Crystals that contain cobalt: degree of spin polarisation near the Fermi level and maximum atomic spin moment

The table lists the degree of spin polarisation near the Fermi level and maximum atomic spin moment of 10 crystals that contain cobalt. All values were calculated with PBE in SIESTA.

```
crystal	structure	degree of spin polarisation (%)	max. spin moment of an atom (μB)
Co2Pt3Rh	P4/mmm	20.02	1.967
BeCo2O3	Imm2	96.94	2.528
Co3Cu	R-3m	68.89	1.669
TaCoNiIr	Pmmm	45.34	0.506
LaCo5	P6/mmm	80.04	1.485
Al7Co	P-6m2	11.68	0.543
CoNiPd	P3m1	73.42	1.854
MnFeCo3Ni3	P-4m2	33.01	2.999
Co2Ir	CdI2 type	26.96	1.741
Co2Cu2Pt	R3m	66.88	1.751
```

Sorted by maximum atomic spin moment, the crystals show no orderly pattern in their degrees of spin polarisation near the Fermi level. With 1.741 μB and 1.751 μB, Co2Ir and Co2Cu2Pt have almost equal maximum atomic spin moments. Their degrees of spin polarisation near the Fermi level, 26.96 % and 66.88 %, are clearly apart. The maximum atomic spin moment is largest for MnFeCo3Ni3, at 2.999 μB, and smallest for TaCoNiIr, at 0.506 μB.